## Calculated lattice parameter a, elastic constant C44 and elastic constant C13 of crystals of space group P-3m1 that contain platinum

For 7 crystals of space group P-3m1 that contain platinum, the lattice parameter a, elastic constant C44 and elastic constant C13 given below were calculated with PBE using VASP.

```
crystal,a (Å),C44 (GPa),C13 (GPa)
Fe2Ni9Pt,5.073,76,114.4
ZnPtSn2,4.389,29,44.8
Li2PtC2,3.886,11,19.3
Na2PtC2,4.567,8,13.8
K2PtC2,5.216,6,9.5
Rb2PtC2,5.481,5,7.2
Rb2PtSi2,6.028,1,1.6
```

The elastic constant C13 ranges from 1.6 GPa for Rb2PtSi2 to 114.4 GPa for Fe2Ni9Pt. Ordering the crystals by elastic constant C44 gives exactly the same sequence as ordering them by elastic constant C13. For the 4 crystals that contain carbon, the mean elastic constant C13 is 12.5 GPa, against 53.6 GPa for the others.